Shown below are 12 crystals of space group P3m1 with their Young's modulus and minimum optical phonon frequency. All values were calculated with PBEsol using the unnamed plane-wave code.

| crystal | Young's modulus (GPa) | min. optical phonon at Γ (cm⁻¹) |
|---|---|---|
| Hg3TeSeS | 39 | 15.4 |
| Al3GaIn2Sb6 | 64 | 25.4 |
| Zn2TeSe | 66 | 44.0 |
| Sn6Te2Se3S | 78 | 19.3 |
| Ga2In4As3P3 | 82 | 30.8 |
| Al3NiCuRu | 140 | 130.9 |
| MgSnN2 | 147 | 126.3 |
| AlNiCu | 157 | 111.7 |
| Al6Cu3Ir | 201 | 80.0 |
| GaB2P3 | 213 | 104.2 |
| SiPbC2 | 230 | 136.1 |
| TaSi3C4 | 299 | 83.0 |

On the whole, the minimum optical phonon frequency and the Young's modulus rise together: where the minimum optical phonon frequency is higher, the Young's modulus is mostly higher too. The trend does not hold everywhere. Compared with TaSi3C4, Al3NiCuRu has a higher minimum optical phonon frequency (130.9 cm⁻¹ against 83.0 cm⁻¹), but its Young's modulus is lower (140 GPa against 299 GPa).

Whether every one of these crystals can actually be made is not something these calculations reveal. Some are known only on paper.